# Electron affinity, ionisation energy and band gap across films that contain phosphorus

Here we collect 11 films that contain phosphorus. For each, the electron affinity, ionisation energy and band gap were calculated with PBE, using VASP 6.6.1. Before these calculations, the structures were relaxed with a different method, PBEsol.

```
crystal	crystal structure	film	electron affinity (eV)	ionisation energy (eV)	band gap (eV)
BP(110)	zinc blende	6.4 Å	5.1	5.8	0.622
In2PN(11-20)	R3m	7.6 Å	4.5	5.1	0.624
GaP(110)	zinc blende	9.6 Å	4.4	5.3	0.944
Al2PN(11-20)	R3m	5.2 Å	4.4	5.2	0.840
AlIn2SbP2(100)	Imm2	10.5 Å	4.2	4.9	0.701
AlGa4As3P2(100)	I-4m2	7.9 Å	4.1	5.1	1.055
B2PN(11-20)	P3m1	7.2 Å	3.9	4.9	0.975
InP(110)	zinc blende	4.2 Å	3.6	5.3	1.754
Bi4PClO4(010)	C2/m	3.8 Å	3.3	4.3	1.014
Li4PCl(11-20)	R-3m	4.2 Å	2.2	3.8	1.643
Sr2PH(11-20)	P3m1	8.8 Å	1.9	3.3	1.362
```

The ionisation energy ranges from 3.3 eV for Sr2PH(11-20) up to 5.8 eV for BP(110). Crystals with a higher ionisation energy mostly have a larger electron affinity as well, although this is a tendency rather than a strict rule. An exception appears with InP(110) and In2PN(11-20). The electron affinity of InP(110) is smaller (3.6 eV, against 4.5 eV for In2PN(11-20)), even though InP(110) has the higher ionisation energy (5.3 eV, against 5.1 eV).